# Change in volume per atom, maximum gap near the Fermi level and distance to the site's neighbours of point defects in crystals that contain carbon

Below are the change in volume per atom, maximum gap near the Fermi level and distance to the site's neighbours of 6 point defects in crystals that contain carbon. Each value was computed with PBE in VASP.

```json
[
  {"crystal": "SiC", "crystal structure": "P6_3mc", "defect": "Sb-doped, +1.2% biaxial strain in the (0001) plane, cell of 32 atoms", "change in volume (%)": 1.0, "max. gap near the Fermi level (eV)": 1.979, "mean distance to neighbours (Å)": 2.083},
  {"crystal": "TiSiC2", "crystal structure": "P3m1", "defect": "Sb-doped, cell of 48 atoms", "change in volume (%)": 1.8, "max. gap near the Fermi level (eV)": 0.835, "mean distance to neighbours (Å)": 2.126},
  {"crystal": "HfSi5C6", "crystal structure": "Pm", "defect": "N-doped, cell of 24 atoms", "change in volume (%)": -0.8, "max. gap near the Fermi level (eV)": 0.992, "mean distance to neighbours (Å)": 1.963},
  {"crystal": "MgCO3", "crystal structure": "R-3c", "defect": "Cd-doped, cell of 40 atoms", "change in volume (%)": 3.2, "max. gap near the Fermi level (eV)": 4.556, "mean distance to neighbours (Å)": 2.296},
  {"crystal": "KYC4", "crystal structure": "C2/m", "defect": "Ca-doped, cell of 36 atoms", "change in volume (%)": 1.1, "max. gap near the Fermi level (eV)": 2.327, "mean distance to neighbours (Å)": 2.664},
  {"crystal": "SiC7", "crystal structure": "P-42m", "defect": "As-doped, −1% biaxial strain in the (001) plane, cell of 32 atoms", "change in volume (%)": 0.8, "max. gap near the Fermi level (eV)": 2.400, "mean distance to neighbours (Å)": 1.809}
]
```

In most of the table, where the change in volume per atom is larger, the distance to the site's neighbours is larger as well. Compare Sb-doped TiSiC2 (change in volume per atom 1.8 %, distance to the site's neighbours 2.126 Å) with Ca-doped KYC4 (change in volume per atom 1.1 %, distance to the site's neighbours 2.664 Å). The change in volume per atom is larger for Sb-doped TiSiC2, but the distance to the site's neighbours is smaller, contrary to the tendency. Of the crystals listed, Ca-doped KYC4 has the largest distance to the site's neighbours, 2.664 Å, and As-doped SiC7 has the smallest, 1.809 Å.